## Table of distance to the site's neighbours and density of states near the Fermi level for point defects in crystals that contain indium

Below are 6 point defects in crystals that contain indium with their distance to the site's neighbours and density of states near the Fermi level, all computed with r2SCAN+rVV10 using the unnamed code.

| crystal | crystal structure | defect | mean distance to neighbours (Å) | DOS within 0.4 eV of the Fermi level (states/eV per atom) |
|---|---|---|---|---|
| In2Te3 | R-3m | Sc-doped, cell of 35 atoms | 2.95 | 0.298 |
| InNi | CsCl type | 25% Co | 2.69 | 0.367 |
| Al3In | R-3m | Ga-doped, −1.5% biaxial strain in the (111) plane, cell of 36 atoms | 2.88 | 0.383 |
| Ba10Al10InBi | Pmm2 | 5% Y | 3.93 | 0.461 |
| Ti2In5 | P4/mbm | Mg-doped, cell of 28 atoms | 3.04 | 0.653 |
| Zr6In2Co | P-62m | 16.7% Mg | 3.12 | 1.076 |

The distance to the site's neighbours ranges from 2.69 Å for InNi with 25% Co to 3.93 Å for Ba10Al10InBi with 5% Y. In this table, a larger distance to the site's neighbours usually comes with a higher density of states near the Fermi level. Not every pair fits. Although the distance to the site's neighbours of Sc-doped In2Te3 is larger than that of InNi with 25% Co (2.95 Å, 2.69 Å), its density of states near the Fermi level, 0.298 states/eV per atom, is lower than the 0.367 states/eV per atom of InNi with 25% Co.